# Calculated volume per atom and elastic constant C13 of crystals of three elements

The volume per atom and elastic constant C13 of 8 crystals of three elements were calculated with r2SCAN+D3(BJ). The program was the unnamed code. The results are in the table. The mean atomic mass does not come from the calculations. It is found from the formula alone.

| crystal | structure | mean atomic mass (u) | volume per atom (Å³) | C13 (GPa) |
|---|---|---|---|---|
| W4TeS7 | P3m1 | 90.6 | 18.8 | 10.15 |
| Ba6GaN5 | P6_3/mcm | 80.3 | 24.5 | 31.36 |
| NaTaO3 | R-3 | 50.4 | 12.6 | 35.57 |
| BeSnP2 | I-42d | 47.4 | 19.6 | 53.72 |
| GaAlN2 | R-3m | 31.2 | 8.7 | 78.40 |
| MgTiO3 | R-3 | 24.0 | 10.1 | 95.61 |
| GaInN2 | R-3m | 53.1 | 10.9 | 100.79 |
| LiWO3 | R-3c | 47.8 | 10.3 | 126.08 |

There is a trend. A higher elastic constant C13 tends to go with a smaller volume per atom. Compare GaInN2 and GaAlN2. The elastic constant C13 is higher for GaInN2, 100.79 GPa against 78.40 GPa. Still, the volume per atom of GaInN2 is larger, 10.9 Å³ against 8.7 Å³.